This file covers 19 crystals of three elements. Their density of states near the Fermi level, density and volume per atom are results of calculations with PBE in VASP 6.6.1, not measured values. Mean atomic masses are derived from the formulas and do not depend on the calculations.

```
crystal            mean atomic mass (u)  DOS within 0.2 eV of the Fermi level (states/eV per atom)  density (g/cm³)  volume per atom (Å³)
LaRhSi3 (I4mm)                       65                                                       0.36             5.97                 18.13
Ge5SnPb4 (I-4m2)                    131                                                       0.19             6.64                 32.76
Ti2Al3Cu (Cm)                        40                                                       0.75             4.32                 15.38
CoPt3Ge4 (Pm)                       117                                                       0.37            12.20                 15.90
ZnSn3S4 (R-3m)                       69                                                       0.04             5.00                 22.80
AlNi6Si (P4/mmm)                     51                                                       0.84             7.64                 11.06
InPd5As (P4/mmm)                    103                                                       0.18            10.31                 16.61
SrRuO3 (Cmcm)                        47                                                       0.62             6.35                 12.38
Cr3GaB4 (Pmmm)                       34                                                       0.58             6.35                  8.80
TaSi3Ge4 (Amm2)                      69                                                       0.34             5.01                 23.04
TiTaRu2 (Pmma)                      108                                                       0.69            11.70                 15.30
TaPtRu2 (Heusler)                   145                                                       1.36            15.56                 15.42
Nb3VN4 (R-3m)                        48                                                       0.62             7.78                 10.30
LaGaIn (P-6m2)                      108                                                       0.57             6.62                 27.04
Zn3Ga2Pt3 (Pm)                      115                                                       0.33            12.56                 15.21
Al2Cu3Ru3 (R-3m)                     68                                                       0.68             8.41                 13.52
Zr3TaN4 (R-3m)                       64                                                       0.36             9.01                 11.76
PtW3Si5 (Imm2)                       99                                                       0.51            11.52                 14.20
MnBC (P-6m2)                         26                                                       0.31             5.25                  8.20
```

In general, a larger volume per atom is accompanied by a higher mean atomic mass, with some exceptions. One case that departs from this is LaRhSi3, whose volume per atom of 18.13 Å³ exceeds the 15.21 Å³ of Zn3Ga2Pt3, while its mean atomic mass of 65 u is lower than the 115 u of Zn3Ga2Pt3. Ge5SnPb4 shows the largest volume per atom in the set, 32.76 Å³, while MnBC shows the smallest, 8.20 Å³. Ti2Al3Cu and TiTaRu2 have nearly the same volume per atom (15.38 Å³ and 15.30 Å³) but clearly different values of the mean atomic mass (40 u and 108 u). For the 3 crystals that contain germanium, the volume per atom averages 23.90 Å³. The other crystals average 14.76 Å³.